### Ionisation energy, band gap and surface energy calculated for films with (010) faces that contain oxygen

Calculated values of ionisation energy, band gap and surface energy are given below for 10 films with (010) faces that contain oxygen. All were obtained with r2SCAN using VASP 6.6.1.

```
crystal         crystal structure    film  ionisation energy (eV)  band gap (eV)  surface energy (J/m²)
V2Mn2O7(010)                 C2/m   4.3 Å                    4.95           0.98                   0.84
Al2SiGeO7(010)                 Cm   3.9 Å                    5.97           1.81                   2.39
LiBO2(010)                 P2_1/c  10.9 Å                    6.73           6.00                   0.70
NbVO5(010)                     Cm   5.6 Å                    6.84           2.02                   0.60
V2CdO6(010)                  C2/m   7.2 Å                    7.77           3.11                   0.61
Mg2ZnHgO4(010)               Amm2  12.0 Å                    5.67           0.84                   0.81
Ti2N2O(010)                    Cc  10.2 Å                    6.50           1.93                   1.44
ZrHfO4(010)                    Pc  15.7 Å                    7.59           4.25                   1.53
TiGeO4(010)                  Cmmm   9.8 Å                    7.78           1.17                   1.30
NbAlO4(010)                  Pbcn   5.6 Å                    7.76           4.33                   0.87
```

Among the crystals listed, Al2SiGeO7(010) has the highest surface energy, at 2.39 J/m², and NbVO5(010) the lowest, at 0.60 J/m². The band gap and the surface energy do not appear to be related in any clear way here. The mean surface energy amounts to 0.68 J/m² among the 3 crystals that contain vanadium and to 1.29 J/m² among the rest.